### Calculated formation energy, lattice parameter a and density of states near the Fermi level of crystals of the NiAs type

We calculated the formation energy, lattice parameter a and density of states near the Fermi level of 12 crystals of the NiAs type. The calculations used optB86b-vdW and were run in VASP 6.6.1.

| crystal | formation energy (eV/atom) | a (Å) | DOS within 0.2 eV of the Fermi level (states/eV per atom) |
|---|---|---|---|
| SiPb | 0.5558 | 3.9332 | 0.582 |
| NiSn | -0.2857 | 3.9550 | 0.545 |
| SiSn | 0.3516 | 3.8522 | 0.534 |
| InSn | 0.0791 | 4.5386 | 0.532 |
| PdSi | -0.3747 | 3.6556 | 0.508 |
| TaSi | -0.2572 | 3.0315 | 0.480 |
| InS | -0.5075 | 3.8428 | 0.344 |
| ZrTe | -0.8895 | 3.7174 | 0.343 |
| AuSn | -0.1807 | 4.3645 | 0.327 |
| ZrN | -1.9438 | 3.1794 | 0.273 |
| NbN | -1.2553 | 2.9694 | 0.198 |
| SiC | 0.4987 | 2.8693 | 0.124 |

The lattice parameter a ranges from 2.8693 Å for SiC to 4.5386 Å for InSn. In general, a higher density of states near the Fermi level goes with a larger lattice parameter a. PdSi and AuSn break the tendency. With 0.508 states/eV per atom, PdSi has a higher density of states near the Fermi level than AuSn, which has 0.327 states/eV per atom. Yet the lattice parameter a of PdSi, 3.6556 Å, is smaller than that of AuSn, 4.3645 Å. SiPb and InSn also break the trend. SiPb has the higher density of states near the Fermi level (0.582 states/eV per atom against 0.532 states/eV per atom), but its lattice parameter a is smaller (3.9332 Å against 4.5386 Å). Of the crystals in the table, 4 contain tin. They average 4.1776 Å in lattice parameter a. The remaining crystals average 3.3998 Å.